For 9 crystals of space group R-3m that contain gold, we calculate the formation energy and band gap with r2SCAN, running the calculations in VASP 6.6.1, and collect the results in the table below. The mean atomic mass is simple arithmetic on the formula, not an output of the calculations.

```
crystal    mean atomic mass (u)  formation energy (eV/atom)  band gap (eV)
ScAuO2                       68                     -2.4604            2.2
ScAuS2                       77                     -1.4050            1.4
InAuS2                       94                     -0.5395            1.3
ScAuSe2                     100                     -1.1990            1.0
ScAuTe2                     124                     -0.8443            0.5
Ag6Au7                      156                      0.0050            0.0
Ag3Au3Sn2                   144                      0.0292            0.0
HfAu3                       192                     -0.3673            0.0
NiAu                        128                      0.2041            0.0
```

Crystals with a higher mean atomic mass mostly have a smaller band gap.